### Calculated band gaps for crystals that contain zinc

Using ABINIT at the PBEsol level, we computed the band gaps of 11 crystals that contain zinc. The table collects these results. The mean atomic mass is included for comparison. It is taken from the formula and does not depend on the calculations.

```json
[
  {"crystal": "Li2ZnCdF6 (R3)", "band gap (eV)": 3.815, "mean atomic mass (u)": 30.57},
  {"crystal": "Zn2Al3InO8 (R-3m)", "band gap (eV)": 2.820, "mean atomic mass (u)": 32.47},
  {"crystal": "ZnF2 (rutile)", "band gap (eV)": 3.405, "mean atomic mass (u)": 34.46},
  {"crystal": "MgZn7O8 (P3m1)", "band gap (eV)": 0.849, "mean atomic mass (u)": 38.12},
  {"crystal": "MgZn3S4 (I-42m)", "band gap (eV)": 2.326, "mean atomic mass (u)": 43.59},
  {"crystal": "ZnCu (P4/mmm)", "band gap (eV)": 0.000, "mean atomic mass (u)": 64.46},
  {"crystal": "ZnCu (R-3m)", "band gap (eV)": 0.000, "mean atomic mass (u)": 64.46},
  {"crystal": "ZnHgO2 (P3m1)", "band gap (eV)": 0.000, "mean atomic mass (u)": 74.49},
  {"crystal": "ZnIn2Se4 (I-42m)", "band gap (eV)": 0.795, "mean atomic mass (u)": 87.27},
  {"crystal": "Zn3CdHgSe5 (Imm2)", "band gap (eV)": 0.413, "mean atomic mass (u)": 90.40},
  {"crystal": "ZnTe (rock salt)", "band gap (eV)": 0.000, "mean atomic mass (u)": 96.49}
]
```

Crystals with a higher mean atomic mass mostly have a smaller band gap, although this is a tendency rather than a strict rule. The tendency does not hold for ZnIn2Se4 and ZnCu (P4/mmm). The mean atomic mass of ZnIn2Se4 is higher, 87.27 u against 64.46 u, but its band gap, 0.795 eV, is larger than that of ZnCu (P4/mmm), 0.000 eV. Another case that goes against the trend involves Zn3CdHgSe5 and ZnCu (R-3m). Although the mean atomic mass of Zn3CdHgSe5 (90.40 u) is higher than that of ZnCu (R-3m) (64.46 u), the band gap of Zn3CdHgSe5 (0.413 eV) is larger than that of ZnCu (R-3m) (0.000 eV).